Table of density, volume per atom and band gap for crystals that contain zirconium

For 9 crystals that contain zirconium, density, volume per atom and band gap were calculated with r2SCAN+rVV10 in the unnamed code and are given in the table. The mean atomic mass came from the formula, not from the calculations.

```
crystal	structure	density (g/cm³)	volume per atom (Å³)	band gap (eV)	mean atomic mass (u)
ZrTaF6	Fm-3m	4.5	17.726	0.00	48
ZrTiCo2Sb2	P-4m2	7.9	17.540	1.12	83
ZrSiC2	Cm	4.6	12.862	0.70	36
SrLaZr2O6	I-42m	6.1	13.839	0.00	50
ZrHf3Se12	Cm	6.9	23.720	0.55	98
ZrTiZn2O6	R3	5.6	10.850	3.54	37
ZrHfSi2O8	I-4m2	5.8	10.798	5.35	38
Ba4Zr5SnO15	Cmmm	6.2	14.635	3.50	55
Sr3Zr2O7	I4/mmm	5.2	14.831	3.79	46
```

A tendency showed between mean atomic mass and density: the two mostly rose together. ZrTaF6 and ZrTiZn2O6 did not fit the tendency. ZrTaF6 had the higher mean atomic mass, 48 u against 37 u, and still the lower density, 4.5 g/cm³ against 5.6 g/cm³. Density is the mean atomic mass divided by the volume per atom. For ZrTaF6 the volume per atom was 17.726 Å³, against 10.850 Å³ for ZrTiZn2O6, which made ZrTaF6 less dense despite its heavier atoms. The density ranged from 4.5 g/cm³ for ZrTaF6 to 7.9 g/cm³ for ZrTiCo2Sb2.

Whether every crystal listed here can actually be made was not established by these calculations. Some are known only as calculated structures.